### Crystals that contain zinc: calculated density, shear modulus and bulk modulus

Below, 8 crystals that contain zinc are listed together with their density, shear modulus and bulk modulus, which were obtained from PET-MAD-S 1.6 calculations in UPET.

\begin{tabular}{lrrrr}
\hline
crystal & structure & density (g/cm³) & shear modulus (GPa) & bulk modulus (GPa) \\
\hline
Zn4SO7 & F-43m & 4.898 & 33 & 142 \\
Zn2C & P4\_2/mnm & 6.394 & 69 & 132 \\
Mg3Zn4InPt4 & Pmm2 & 10.457 & 54 & 116 \\
Lu6ZnPbC2 & P4/mmm & 10.695 & 66 & 93 \\
ScZn4 & I4/mmm & 6.410 & 29 & 79 \\
Zn3As2P4 & P-43m & 4.360 & 21 & 71 \\
ZnCu2SnSe2S2 & C2 & 5.158 & 27 & 66 \\
Zn3Be2Te4Se & Imm2 & 5.353 & 31 & 53 \\
\hline
\end{tabular}

A tendency is seen for the shear modulus to rise with the bulk modulus: a higher bulk modulus mostly goes with a higher shear modulus. Against the trend, a higher bulk modulus is found for Zn4SO7 than for Lu6ZnPbC2 (142 GPa and 93 GPa), whereas the shear modulus of Zn4SO7 is lower: 33 GPa, compared with 66 GPa. For Zn2C a shear modulus of 69 GPa was obtained, the highest in the set, and for Zn3As2P4 one of 21 GPa, the lowest.